### Crystals of space group Pmmm that contain nitrogen: Young's modulus, formation energy, mean nearest-neighbour distance and bulk modulus

We calculated the Young's modulus, formation energy, mean nearest-neighbour distance and bulk modulus of 12 crystals of space group Pmmm that contain nitrogen. The method was PET-OMat-S, and the runs were done in UPET.

```
crystal      Young's modulus (GPa)  formation energy (eV/atom)  mean nearest-neighbour distance (Å)  bulk modulus (GPa)
Sc2AlGaN4                   352.16                     −1.1841                                 2.17                 200
Zr5TiN6                     330.16                     −1.7828                                 2.25                 238
YSc2N3                      320.61                     −1.8468                                 2.30                 175
Y3Sc4AlN8                   302.43                     −1.6908                                 2.25                 175
Y2Sc3AlN6                   298.85                     −1.6214                                 2.26                 178
VCr3N4                      290.86                     −0.5907                                 2.05                 279
Hf2TiRuN4                   289.48                     −1.2129                                 2.19                 251
Sc4GaInN6                   283.11                     −1.2286                                 2.23                 188
Y3Sc4GaN8                   281.84                     −1.5692                                 2.28                 172
YSc2GaN4                    261.29                     −1.3680                                 2.23                 178
Mn3Ga2Co3N2                 212.81                     −0.2658                                 2.03                 165
Be3BiN                      110.39                      0.0268                                 1.97                  94
```

In the table, YSc2N3 has the largest mean nearest-neighbour distance. That value is 2.30 Å. At the other end sits Be3BiN, with 1.97 Å. Put the mean nearest-neighbour distance next to the formation energy. Where the mean nearest-neighbour distance is larger, the formation energy is mostly lower. Y3Sc4GaN8 and Zr5TiN6 break the pattern. The mean nearest-neighbour distance of Y3Sc4GaN8 is larger: 2.28 Å against 2.25 Å. But its formation energy is higher: −1.5692 eV/atom against −1.7828 eV/atom.